The table holds calculated formation energy and density of states near the Fermi level for 14 crystals that contain silicon. All runs used PBE in Quantum ESPRESSO.

```
crystal,structure,formation energy (eV/atom),DOS within 0.2 eV of the Fermi level (states/eV per atom)
SiSn8C,Imm2,0.386,0.2
TiSi2,fluorite,0.148,1.1
VSi,rock salt,0.000,1.0
CoMoSi,half-Heusler,-0.187,1.3
NiAgPt2Si4,Pm,-0.358,0.4
CoPdSi2,P2_1,-0.386,0.4
TaIrSi2,Pmn2_1,-0.387,0.4
NbWSi4,C2/m,-0.407,0.3
VPtSi,half-Heusler,-0.453,0.8
TaSi2,P6_222,-0.475,0.4
ZrTiSi2Ge2,C2,-0.479,0.4
CoPt3Si2Ge2,Pm,-0.509,0.3
La2MnCoSi2,P-4m2,-0.574,0.9
Hf2CoPt3Si4,P-4m2,-0.722,0.6
```

I find the highest formation energy for SiSn8C (0.386 eV/atom) and the lowest for Hf2CoPt3Si4 (−0.722 eV/atom). In this table, the formation energy and the density of states near the Fermi level show no clear relation. For the 4 entries that contain platinum, the mean formation energy comes to −0.510 eV/atom. For the others it is −0.236 eV/atom.